## Minimum optical phonon frequency, formation energy and minimum direct gap in crystals of space group Fm-3m

None of the numbers in this table were measured. They are the minimum optical phonon frequency, formation energy and minimum direct gap of 18 crystals of space group Fm-3m, computed with PBEsol in VASP.

| crystal | min. optical phonon at Γ (cm⁻¹) | formation energy (eV/atom) | minimum direct gap (eV) |
|---|---|---|---|
| Sr6BiPN2 | -44.45 | -0.8929 | 0.29 |
| RbNa2BiI6 | -77.56 | -0.9169 | 2.46 |
| Li6Br3N | -164.75 | -1.1372 | 2.32 |
| K2ScCuI6 | -35.15 | -1.2051 | 1.70 |
| Ba2TaBiS6 | -113.23 | -1.2084 | 1.05 |
| Na6CdBr8 | 50.39 | -1.5417 | 3.33 |
| TiSiPb2O6 | 83.87 | -2.2374 | 1.79 |
| ZrTiPb2O6 | -140.93 | -2.4675 | 2.42 |
| Mg2ZrTiO6 | -307.63 | -2.6047 | 1.13 |
| Sr2VGaO6 | -27.25 | -2.6604 | 1.53 |
| NaLiTa2O6 | -201.46 | -2.6744 | 2.26 |
| CaPbF6 | -38.98 | -2.6950 | 3.63 |
| Ba2CaMoO6 | -81.71 | -2.7957 | 2.18 |
| Ba2TaGaO6 | 126.13 | -2.8751 | 3.94 |
| Sr2ZrGeO6 | -103.08 | -2.9226 | 4.27 |
| Sr2LaNbO6 | -209.13 | -2.9982 | 3.10 |
| Ca2NbAlO6 | -194.12 | -3.0892 | 3.01 |
| Cs2NaScF6 | 74.37 | -3.3410 | 7.01 |

Knowing the minimum optical phonon frequency of a crystal here tells us little about its minimum direct gap. The 3 crystals that contain zirconium have a mean minimum optical phonon frequency of -183.88 cm⁻¹, while the rest average -56.87 cm⁻¹. Phonon frequencies are normally positive. When the table shows a negative one, it stands for an imaginary frequency, a sign that the crystal is not stable as built here.